### Ionisation energy and minimum direct gap of single layers

We report here the ionisation energy and minimum direct gap of 7 single layers, as calculated at the LDA level in CP2K 2026.2. Prior to these calculations, all structures were relaxed with PBE.

```
crystal      ionisation energy (eV)  minimum direct gap (eV)
InCl3                         8.351                    3.540
GaCl3                         8.113                    3.635
AlCl3                         8.106                    5.346
MgSnP2S6                      6.003                    2.299
BiSb3Te4Se2                   5.380                    0.962
SnBiSbTe4                     5.296                    0.812
GeBiSbTe4                     5.266                    0.966
```

A larger minimum direct gap is, on the whole, accompanied by a higher ionisation energy. AlCl3 and InCl3 depart from this pattern: with 5.346 eV against 3.540 eV, AlCl3 has the larger minimum direct gap, yet its ionisation energy of 8.106 eV is lower than the 8.351 eV found for InCl3. Separating the table into the 3 crystals that contain chlorine and the others gives mean minimum direct gaps of 4.174 eV and 1.260 eV respectively.